Point defects in crystals that contain vanadium and their distance to the site's neighbours and change in volume per atom

The table below lists the distance to the site's neighbours and change in volume per atom of 9 point defects in crystals that contain vanadium, calculated with MACE-MPA-0 in MACE.

\begin{tabular}{lrrrr}
\hline
crystal & crystal structure & defect & mean distance to neighbours (Å) & change in volume (\%) \\
\hline
TaNb3V2N6 & P3m1 & 11.1\% W & 2.200 & -0.8 \\
V2PC & P6\_3/mmc & 6.25\% Cr & 2.030 & -0.4 \\
ScNb2VB4 & Amm2 & Mn-doped, cell of 32 atoms & 2.258 & -0.4 \\
VIr3 & Cu3Au type & Mn-doped, cell of 32 atoms & 2.727 & 0.0 \\
KSrVO4 & Pnma & Y-doped, cell of 28 atoms & 2.515 & 0.1 \\
VCo2Sn & Heusler & Sb-doped, cell of 32 atoms & 2.560 & 0.2 \\
Ti3VSi2Ge2 & Pmmm & 12.5\% Al, −1.6\% biaxial strain in the (001) plane & 2.748 & 0.4 \\
V2H & I4\_1/amd & 12.5\% N & 1.915 & 0.9 \\
VCrSiC & R3m & 25\% Ta & 2.135 & 2.5 \\
\hline
\end{tabular}

The distance to the site's neighbours ranges from 1.915 Å for V2H with 12.5% N up to 2.748 Å for Ti3VSi2Ge2 with 12.5% Al. Sorting by distance to the site's neighbours does not sort the crystals by change in volume per atom in any clear way, so the two seem unrelated in this table.